Change in volume per atom and maximum gap near the Fermi level for a set of point defects in crystals that contain manganese

Below, 9 point defects in crystals that contain manganese are listed together with their change in volume per atom and maximum gap near the Fermi level. All values were computed in VASP 6.6.1 with PBEsol.

| crystal | crystal structure | defect | change in volume (%) | max. gap near the Fermi level (eV) |
|---|---|---|---|---|
| MnHO2 | P2_1/c | 12.5% Zn | -2.504 | 0.33 |
| Mn3WO6 | R-3 | Ta-doped, cell of 40 atoms | -0.777 | 0.26 |
| Li3MnO2F2 | Cmmm | Ni-doped, cell of 32 atoms | -1.268 | 0.35 |
| MnN2O6 | Pa-3 | Ag-doped, cell of 36 atoms | 1.373 | 1.14 |
| MnP2O6 | P-31m | F-doped, cell of 27 atoms | 2.219 | 1.75 |
| MnF2 | P4_2/mnm | S-doped, cell of 24 atoms | 1.346 | 1.21 |
| CsRbMnF6 | F-43m | Fe-doped, cell of 36 atoms | -0.243 | 1.38 |
| MnGeO3 | R-3 | Au-doped, cell of 40 atoms | 0.841 | 0.86 |
| K2MnS2 | Ibam | 12.5% Br | 0.426 | 0.64 |

Among these crystals, F-doped MnP2O6 has the largest maximum gap near the Fermi level (1.75 eV) and Ta-doped Mn3WO6 the smallest maximum gap near the Fermi level (0.26 eV). Maximum gap near the Fermi level and change in volume per atom are positively correlated in this set: crystals whose maximum gap near the Fermi level is larger mostly have a larger change in volume per atom. Compared with Ag-doped MnN2O6, Fe-doped CsRbMnF6 combines a larger maximum gap near the Fermi level (1.38 eV versus 1.14 eV) with a smaller change in volume per atom (-0.243 % versus 1.373 %), contrary to the tendency stated above.